Computed outward shift of the neighbours and maximum shift of a host atom for point defects in crystals that contain tellurium

The table below lists the outward shift of the neighbours and maximum shift of a host atom of 15 point defects in crystals that contain tellurium, all calculated with PBE in the unnamed plane-wave code.

```
crystal          crystal structure                                                       defect  mean outward shift of neighbours (Å)  max. shift of a host atom (Å)
ZnCdTeSe                       R3m                                 Cd vacancy, cell of 27 atoms                                 −0.17                            0.2
Mg2ZnCd4HgTe8                 Imm2                   Mg vacancy (site 1 of 2), cell of 31 atoms                                 −0.15                            0.2
Be3CdTe2S2                     R3m            Cd-on-Te antisite (site 1 of 2), cell of 32 atoms                                  0.15                            0.2
In8TeSeS6                       Cm             Se-on-S antisite (site 4 of 4), cell of 32 atoms                                  0.06                            0.1
K5Te3                         I4/m                   K vacancy (15-fold site), cell of 31 atoms                                 −0.05                            0.4
Cd3Te2Se                      P3m1         Cd vacancy (next to 3 Se and 1 Te), cell of 23 atoms                                 −0.09                            0.2
ZrTe5                            –  Te vacancy (next to 1 Te and 2 Zr), sheet, cell of 35 atoms                                 −0.40                            1.3
Pt3Te4Se2                       Cm         Pt vacancy (next to 1 Se and 5 Te), cell of 26 atoms                                  0.08                            0.3
Pb4TeSeS2                     P2/m             Pb-on-S antisite (site 1 of 2), cell of 32 atoms                                  0.14                            0.2
Mg2Cd4TeS5                    P3m1                                 Te vacancy, cell of 47 atoms                                 −0.25                            0.5
Zn2TeSe                       P3m1                                 Te vacancy, cell of 35 atoms                                 −0.34                            0.7
Ge4Te3S                         Cm                                  S vacancy, cell of 31 atoms                                 −0.71                            2.3
Mg2ZnCdTe4                      Cm   Te vacancy (next to 1 Cd, 2 Mg and 1 Zn), cell of 31 atoms                                 −0.14                            1.5
Li4Nb3Mn3Te2O16                 Cm                   Li vacancy (site 2 of 4), cell of 27 atoms                                  0.14                            0.2
GeSnSb2Te5                      Cm                                 Sn vacancy, cell of 35 atoms                                  0.01                            0.4
```

A larger outward shift of the neighbours mostly comes with a smaller maximum shift of a host atom in this table, though not in every case. Counterexample: the Sn vacancy in GeSnSb2Te5, outward shift of the neighbours 0.01 Å, maximum shift of a host atom 0.4 Å, against the Cd vacancy in ZnCdTeSe, outward shift of the neighbours −0.17 Å, maximum shift of a host atom 0.2 Å. The outward shift of the neighbours is larger for the Sn vacancy in GeSnSb2Te5, the maximum shift of a host atom larger.